### Comparing band gap, mean nearest-neighbour distance and density in crystals that contain lithium

The table below lists the band gap, mean nearest-neighbour distance and density of 17 crystals that contain lithium. All values were calculated with rev-vdW-DF2 in CP2K 2026.2.

```
crystal	band gap (eV)	mean nearest-neighbour distance (Å)	density (g/cm³)
KLiTe (P4/nmm)	2.240	3.08	3.27
LiCdBi (P4/nmm)	0.000	3.01	7.52
Li3Bi (Fm-3m)	0.371	2.92	4.96
NaLiSc2Te4 (P4/mmm)	0.000	2.92	4.97
Li4Mg (C2/m)	0.000	2.90	0.84
Li3Sb (Fm-3m)	0.782	2.84	3.35
Li2Zn (R3m)	0.000	2.80	2.58
Li2Ag (R3m)	0.000	2.79	3.84
Li2AlAg (F-43m)	0.000	2.73	3.95
Li2CdIr (F-43m)	0.000	2.73	8.46
Li2ZnCdAs2 (P-4m2)	0.000	2.65	4.84
LiGaTe2 (R3m)	0.000	2.63	4.56
LiAlTe2 (R3m)	0.265	2.61	4.00
LiIn2CuF8 (C2/m)	0.000	2.09	4.66
LiInO (C2/m)	0.000	2.03	4.48
LiNbO3 (R-3c)	2.424	2.00	4.51
LiO (P6_3/mmc)	2.035	1.81	2.32
```

Among these crystals, the mean nearest-neighbour distance is largest for KLiTe, where it reaches 3.08 Å. It is smallest for LiO, at 1.81 Å. In this table, the mean nearest-neighbour distance and the band gap do not seem to be related in any clear way. Looking only at the mean nearest-neighbour distance, we could hardly tell LiInO (2.03 Å) from LiNbO3 (2.00 Å). Their band gap, however, is clearly different, with 0.000 eV for LiInO and 2.424 eV for LiNbO3.